Calculations with PBEsol, run in the unnamed code, provide the birefringence, bulk modulus and Debye temperature of the 8 crystals of space group R3c below.

| crystal | birefringence, extraordinary less ordinary index | bulk modulus (GPa) | elastic Debye temperature (K) |
|---|---|---|---|
| LiNbO3 | -0.040 | 113.76 | 564.20 |
| CdTiO3 | -0.174 | 148.87 | 479.19 |
| YInO3 | -0.053 | 149.51 | 425.19 |
| ScInO3 | -0.069 | 175.48 | 511.77 |
| ScGaO3 | -0.052 | 187.58 | 592.62 |
| ScAlO3 | -0.063 | 189.79 | 779.75 |
| MgSiO3 | 0.006 | 231.04 | 990.87 |
| ZnSiO3 | -0.028 | 249.62 | 831.38 |

MgSiO3 shows the highest birefringence in the table, at 0.006, while CdTiO3 shows the lowest birefringence, at -0.174. The table shows a tendency for the Debye temperature to be higher when the birefringence is higher. LiNbO3 runs against this trend. Its birefringence is higher than that of ScAlO3 (-0.040 against -0.063), yet its Debye temperature is lower (564.20 K against 779.75 K). The tendency fails for YInO3 and ScInO3 too. Here YInO3 has the higher birefringence, -0.053 against -0.069, but its Debye temperature (425.19 K) is lower than that of ScInO3 (511.77 K).